Calculated band gaps are given for 7 crystals that contain antimony. The calculations were done with HSE03 in the unnamed code. For the structures, an earlier relaxation with rVV10 was used. Unlike the other columns, the mean atomic mass is taken from the formula. No calculation is needed for it. These results do not establish that all of the crystals can be made. Some exist only on paper.

| crystal | structure | mean atomic mass (u) | band gap (eV) |
|---|---|---|---|
| Ge2BiSbTe5 | P3m1 | 123.78 | 0.73 |
| GaSn2SbTe5 | P3m1 | 118.54 | 0.00 |
| Ge2Sb2Te5 | P-3m1 | 114.09 | 0.51 |
| GeBiSbTe4 | R-3m | 130.54 | 0.64 |
| SnSb2Te4 | R-3m | 124.66 | 0.31 |
| Sc3GeSbS7 | P3m1 | 46.14 | 1.21 |
| Sb2TeSe2 | R-3m | 105.81 | 0.43 |

In this table, no clear relation is seen between mean atomic mass and band gap. At the top of the range in band gap stands Sc3GeSbS7, with 1.21 eV. At the bottom stands GaSn2SbTe5, with 0.00 eV. Averaged over the 4 crystals that contain germanium, the band gap is 0.77 eV. Averaged over the others, it is 0.25 eV.